### Films that contain magnesium: minimum direct gap and ionisation energy

Here are 7 films that contain magnesium. For each one the table gives the minimum direct gap and ionisation energy. These are calculated values, from r2SCAN+rVV10 runs in VASP. The structures were relaxed beforehand with r2SCAN.

```
crystal         crystal structure    film  minimum direct gap (eV)  ionisation energy (eV)
MgSiO3(11-20)                 R3c   7.3 Å                    4.346                    6.94
MgZn4S5(11-20)                R3m   7.8 Å                    3.212                    6.41
MgTe(11-20)              wurtzite  13.7 Å                    3.227                    6.17
Mg2SeS(110)                P4/mmm   8.0 Å                    2.940                    5.76
MgHf2O5(001)                 Cmcm  10.4 Å                    4.309                    5.66
MgSiAs2(110)                I-42d   4.2 Å                    1.512                    5.64
MgSiN2(11-20)                R-3m   8.5 Å                    2.875                    4.86
```

MgSiO3(11-20) has the highest ionisation energy in the table, at 6.94 eV. MgSiN2(11-20) has the lowest ionisation energy, at 4.86 eV. Compare the ionisation energy with the minimum direct gap. In most cases the crystal whose ionisation energy is higher also has the larger minimum direct gap. Compare MgZn4S5(11-20) and MgHf2O5(001). MgZn4S5(11-20) has the higher ionisation energy, 6.41 eV against 5.66 eV. But its minimum direct gap, 3.212 eV, is smaller than the 4.309 eV of MgHf2O5(001). A near match in ionisation energy (5.66 eV for MgHf2O5(001), 5.64 eV for MgSiAs2(110)) does not mean a near match in minimum direct gap. Here it is 4.309 eV against 1.512 eV.